Net spin moment per atom, formation energy and volume per atom of crystals of space group R-3m that contain germanium

The table lists the net spin moment per atom, formation energy and volume per atom of 14 crystals of space group R-3m that contain germanium, calculated with PBE in VASP. The mean atomic mass in the table is not a result of the calculations. It follows directly from the chemical formula.

```
crystal       net moment per atom (μB)  formation energy (eV/atom)  volume per atom (Å³)  mean atomic mass (u)
LiNi6Ge4                         0.000                       -0.32                 12.61                 59.06
K4NiAu6Ge2                       0.000                       -0.29                 26.37                118.63
Mn3NiPd4Ge2                      1.262                       -0.23                 14.57                 79.44
Cr3GeN                           0.000                       -0.23                 11.37                 48.52
LiFe6Ge4                         0.000                       -0.18                 12.97                 57.50
Mn4Co10WGe5                      1.189                       -0.18                 12.08                 67.80
Ni3AuGe6                         0.000                       -0.17                 16.24                 80.88
ZnFe4Co8Ge3                      1.355                       -0.16                 11.74                 61.13
Co6AuGe4                         0.000                        0.00                 12.85                 76.46
Mn6AgGe4                         1.318                        0.01                 14.11                 66.18
Mn6IrGe4                         1.379                        0.02                 13.68                 73.85
Mn2Co4HgGe                       1.101                        0.04                 12.60                 77.35
MnFe10Cu4Ge5                     0.983                        0.05                 11.96                 61.54
Mn2Fe4HgGe                       1.432                        0.25                 12.94                 75.81
```

The largest volume per atom in the table belongs to K4NiAu6Ge2, at 26.37 Å³, and the smallest volume per atom to Cr3GeN, at 11.37 Å³. The mean atomic mass mostly increases with the volume per atom, so a larger volume per atom usually means a higher mean atomic mass. The tendency does not hold for LiFe6Ge4 and Mn4Co10WGe5. Although LiFe6Ge4 has a larger volume per atom, 12.97 Å³ compared with 12.08 Å³, its mean atomic mass of 57.50 u is lower than the 67.80 u of Mn4Co10WGe5. The same kind of deviation occurs for Mn6AgGe4 and Mn2Co4HgGe. Mn6AgGe4 shows the larger volume per atom of the two, 14.11 Å³ compared with 12.60 Å³. Its mean atomic mass is still lower than that of Mn2Co4HgGe, 66.18 u compared with 77.35 u. Separating the 3 crystals that contain gold from the rest gives mean volume per atom values of 18.49 Å³ and 12.78 Å³, respectively. Whether all of these crystals can be made is not settled by such calculations. Some of them exist only on paper.